The table lists the band gap and elastic constant C44 of 16 crystals of space group P-4m2, calculated with PBEsol in Quantum ESPRESSO.

```
crystal     band gap (eV)  C44 (GPa)
GaAl3N4               3.1      171.5
ZnBeS2                2.9       61.0
Mg2SeS                2.7       24.4
ScAl5N6               2.6       96.3
ScAl2Ga3N6            2.4       85.4
ZnCd3S4               1.1       28.9
KYMgN2                1.1        2.9
MgHgS2                1.0       24.0
TiSi3C4               1.0       74.6
Zn3CdSe4              0.9       32.7
HfSnC2                0.5       51.3
Si7Ge                 0.4       72.6
GaBP2                 0.2      100.0
MgCuO2                0.0       33.2
GeSnPb2               0.0       21.3
In2SbP                0.0       31.1
```

Of all entries, GaAl3N4 reaches the highest elastic constant C44 (171.5 GPa) and KYMgN2 the lowest (2.9 GPa). In this table, the band gap and the elastic constant C44 show no clear relation. A mean elastic constant C44 of 119.0 GPa holds for the 3 crystals that contain gallium. The remaining ones average 42.6 GPa.